Table of elastic constant C11, shear modulus and volume per atom for crystals of space group P4/mmm

Below are calculated elastic constant C11, shear modulus and volume per atom for 11 crystals of space group P4/mmm. Method: SevenNet-l3i5, program: SevenNet 0.13.0. The mean atomic mass column isn't a calculated result. It follows directly from the formula.

```
crystal,C11 (GPa),mean atomic mass (u),shear modulus (GPa),volume per atom (Å³)
In2Pd,77,112,9,22.24
NaAu2N,234,108,18,21.24
Ho2ZnPd,111,125,19,21.98
Zn2SeS,127,60,32,18.08
BaCaRu2O6,252,48,53,12.72
Nb3SnPb2O9,305,64,56,13.89
FePd6Pt,187,111,57,15.01
BaCaNb2O6,324,46,62,13.82
Mg2HfTiO6,272,37,75,12.41
WMoO6,554,47,110,14.33
Ti2CN,463,30,161,9.96
```

As a rule, though with exceptions, the elastic constant C11 is higher where the shear modulus is higher. Compare Zn2SeS and NaAu2N: Zn2SeS has a shear modulus of 32 GPa and NaAu2N one of 18 GPa, so Zn2SeS has the higher shear modulus. Its elastic constant C11 is lower, though: 127 GPa for Zn2SeS, 234 GPa for NaAu2N. The same thing happens with FePd6Pt and BaCaRu2O6. With 57 GPa, FePd6Pt has the higher shear modulus (against 53 GPa for BaCaRu2O6), but its elastic constant C11 is lower: 187 GPa against 252 GPa. The elastic constant C11 runs from 77 GPa for In2Pd up to 554 GPa for WMoO6. Splitting the table: 3 crystals contain palladium, and their mean elastic constant C11 is 125 GPa, against 316 GPa for the remaining ones.